### Distance to the site's neighbours, substitution energy and change in volume per atom of tin-doped crystals

Here I have collected distance to the site's neighbours, substitution energy and change in volume per atom for 15 tin-doped crystals. All values were calculated with MACE-MPA-0, using MACE 0.3.16.

```
crystal       crystal structure                                                             defect  mean distance to neighbours (Å)  substitution energy (eV)  change in volume (%)
ScAlInN3                   P3m1                                         Sn-doped, cell of 24 atoms                             2.26                     0.676                  −0.4
AlGaIn2Sb3As                 Cm                                         Sn-doped, cell of 32 atoms                             2.81                     0.468                   0.2
InAgSe2                    R-3m                                         Sn-doped, cell of 28 atoms                             2.84                     0.201                   0.3
Al3GaAs2P2                   Pm                                         Sn-doped, cell of 32 atoms                             2.58                     0.891                   0.8
Nb3Ga3N8                     Pm                                         Sn-doped, cell of 28 atoms                             2.08                     1.233                   1.0
NbAl3                    I4/mmm                                         Sn-doped, cell of 36 atoms                             2.86                     0.976                   1.1
GaAs                      I-4m2  Sn-doped, −3% biaxial strain in the (001) plane, cell of 32 atoms                             2.58                     1.301                   1.2
GaBN2                      P3m1                                         Sn-doped, cell of 48 atoms                             2.01                     3.282                   1.4
Al3Ga3AsP5                   Cm                                         Sn-doped, cell of 24 atoms                             2.55                     1.235                   1.7
GaBP2                     P-4m2                                         Sn-doped, cell of 32 atoms                             2.47                     1.174                   1.7
FeReAs                    P-62m                                         Sn-doped, cell of 27 atoms                             2.48                     1.299                   2.0
AlGaAg2O4                 P-3m1                                         Sn-doped, cell of 32 atoms                             2.08                     1.178                   2.4
Ti3SeS2                      Cm                                         Sn-doped, cell of 36 atoms                             2.70                     3.782                   2.5
AlN                    wurtzite                                         Sn-doped, cell of 48 atoms                             2.08                     3.854                   2.5
Al2SiO5                    Pnnm                                         Sn-doped, cell of 32 atoms                             2.11                     5.063                   3.4
```

Crystals with a higher substitution energy tend to have a larger change in volume per atom as well, though not in every case. Sn-doped GaAs and Sn-doped AlGaAg2O4 go against this tendency. Sn-doped GaAs has the higher substitution energy (1.301 eV against 1.178 eV), yet its change in volume per atom is smaller (1.2 % against 2.4 %). Averaged over the 3 crystals that contain indium, the substitution energy is 0.448 eV. For the rest it is 2.106 eV.

The defects are neutral, and their energies are for atoms exchanged with the pure elements.